Table of density of states near the Fermi level, density, formation energy and volume per atom for crystals that contain cobalt

This table holds 8 crystals that contain cobalt. Its columns give the density of states near the Fermi level, density, formation energy and volume per atom. All values came from rMS-RPBEl calculations in VASP.

```
crystal	structure	DOS within 0.2 eV of the Fermi level (states/eV per atom)	density (g/cm³)	formation energy (eV/atom)	volume per atom (Å³)
Hf2Co	I4/mcm	0.976	13.08	-0.30	17.6
Ta2Co	I4/mcm	0.846	15.32	-0.24	15.2
CoMo2	I4/mcm	1.021	10.05	0.04	13.8
Ti3Co4Ag	R-3m	0.797	7.81	-0.25	13.0
Ti3Co4Pt	R-3m	0.719	9.40	-0.46	12.7
Ti3Co4Rh	R-3m	0.748	7.95	-0.38	12.6
V2Co	I4/mcm	1.123	7.13	-0.11	12.5
Ti3Co4Cu	R-3m	0.774	7.48	-0.33	12.3
```

We saw a tendency in the table. Where the volume per atom was larger, the density was mostly higher too. An exception appeared with Hf2Co. Its volume per atom of 17.6 Å³ exceeded the 15.2 Å³ of Ta2Co. Its density of 13.08 g/cm³ was nonetheless lower than that of Ta2Co, which was 15.32 g/cm³.

We used one relation. Density equals mean atomic mass over volume per atom. Mass was in u, volume in Å³. Multiplying by 1.6605 converted the result to g/cm³. Among the crystals that contain titanium, 4 in all, the volume per atom averaged 12.7 Å³. The remaining crystals averaged 14.8 Å³. The volume per atom ranged from 12.3 Å³ for Ti3Co4Cu to 17.6 Å³ for Hf2Co.